# Values of densities of states near the Fermi level in crystals of two elements

For 11 crystals of two elements, the table reports the densities of states near the Fermi level as calculated with TASK in VASP 6.6.1. The calculations use crystal structures relaxed beforehand with another method, r2SCAN. Unlike the other columns, the mean atomic mass follows directly from the formula, not from the calculations.

| crystal | mean atomic mass (u) | DOS within 0.2 eV of the Fermi level (states/eV per atom) |
|---|---|---|
| Mg2Ge (P-62m) | 40.41 | 0.1 |
| Ti4O (Pm-3m) | 41.49 | 0.6 |
| GaP (rock salt) | 50.35 | 0.5 |
| MoB (Cmcm) | 53.38 | 0.4 |
| NbN (WC type) | 53.46 | 0.1 |
| RuSe4 (C2/m) | 83.39 | 0.2 |
| MgAg3 (P6_3/mmc) | 86.98 | 0.2 |
| Ba2Sr7 (P-3m1) | 98.67 | 1.3 |
| Ag3Au (P6_3/mmc) | 130.15 | 0.3 |
| GaBi (rock salt) | 139.35 | 0.5 |
| Au5Sn (R32) | 183.93 | 0.3 |

No clear pattern connects the densities of states near the Fermi level in this table with the mean atomic masses.